## Maximum atomic spin moment, density and volume per atom calculated for crystals that contain oxygen

Calculations with PBEsol, run in VASP, gave the maximum atomic spin moment, density and volume per atom of 10 crystals that contain oxygen, which are listed in the table. No calculation was needed for the mean atomic mass, which followed from the formula.

<table>
<tr><th>crystal</th><th>max. spin moment of an atom (μB)</th><th>density (g/cm³)</th><th>mean atomic mass (u)</th><th>volume per atom (Å³)</th></tr>
<tr><td>LiNiO2 (C2/m)</td><td>0.71</td><td>4.9</td><td>24.4</td><td>8.3</td></tr>
<tr><td>MgFeO3 (R-3)</td><td>1.69</td><td>4.5</td><td>25.6</td><td>9.4</td></tr>
<tr><td>Al2Co3GeO8 (Imm2)</td><td>2.40</td><td>5.3</td><td>30.8</td><td>9.6</td></tr>
<tr><td>Sr2MnNiO6 (P4/mmm)</td><td>2.28</td><td>5.9</td><td>38.5</td><td>10.8</td></tr>
<tr><td>ZnCoO2 (P3m1)</td><td>2.51</td><td>5.6</td><td>39.1</td><td>11.5</td></tr>
<tr><td>CdCo3O4 (Pm)</td><td>2.51</td><td>6.1</td><td>44.2</td><td>12.0</td></tr>
<tr><td>Zn2CuAs2O8 (P-1)</td><td>0.60</td><td>5.0</td><td>36.3</td><td>12.1</td></tr>
<tr><td>Dy2TaNbO8 (P2)</td><td>4.84</td><td>8.3</td><td>60.6</td><td>12.1</td></tr>
<tr><td>CrIrBi2O6 (P4mm)</td><td>2.62</td><td>10.3</td><td>75.8</td><td>12.3</td></tr>
<tr><td>Ba2Fe2Se2OF2 (I4/mmm)</td><td>3.38</td><td>6.0</td><td>66.5</td><td>18.3</td></tr>
</table>

Across the table, the volume per atom was generally larger for crystals whose mean atomic mass was higher. ZnCoO2 did not follow this tendency. Its mean atomic mass was higher than that of Zn2CuAs2O8 (39.1 u against 36.3 u), yet its volume per atom was smaller, at 11.5 Å³ against 12.1 Å³. Ba2Fe2Se2OF2 gave the largest volume per atom of all the crystals listed (18.3 Å³), and LiNiO2 gave the smallest volume per atom (8.3 Å³).